### Overview of band gaps in crystals of 5 elements

This table lists the band gaps of 12 crystals of 5 elements, as calculated with PBE+D3(BJ) in CP2K 2026.2. Relaxation of the structures had been done with PBE in advance. Unlike the other columns, the mean atomic mass comes directly from the formula.

```
crystal        structure  band gap (eV)  mean atomic mass (u)
La4Cu2AgHgSb8      I-42m           0.00                122.83
MgZnHg2Te2Se2       Pmm2           0.00                113.00
Mg2ZnCd4HgTe8       Imm2           0.59                111.56
AlGa2InSbAs3        P3m1           0.00                 78.47
BaCaAl4Si2Pb2       P3m1           0.00                 75.59
Al3Ga3Sb3As2P       P31c           0.16                 69.68
AlGa2In3As3P3       P31m           0.00                 69.05
BaSrZn2N2F2       P2_1/m           1.33                 52.72
BaSrZn2N2F2         P4mm           1.28                 52.72
Na2LiGa3Se3S3       P31m           0.95                 49.60
BaSr2MgGe2O8       P-3m1           3.66                 43.58
Mg4SiGe2SnN8          P1           2.52                 31.33
```

A mean band gap of 2.09 eV is found for the 3 crystals that contain strontium, against 0.47 eV for the others. Crystals with a higher mean atomic mass mostly have a smaller band gap. Against the tendency, Mg2ZnCd4HgTe8 has a higher mean atomic mass than AlGa2In3As3P3 (111.56 u against 69.05 u) and still a band gap that is larger, 0.59 eV against 0.00 eV.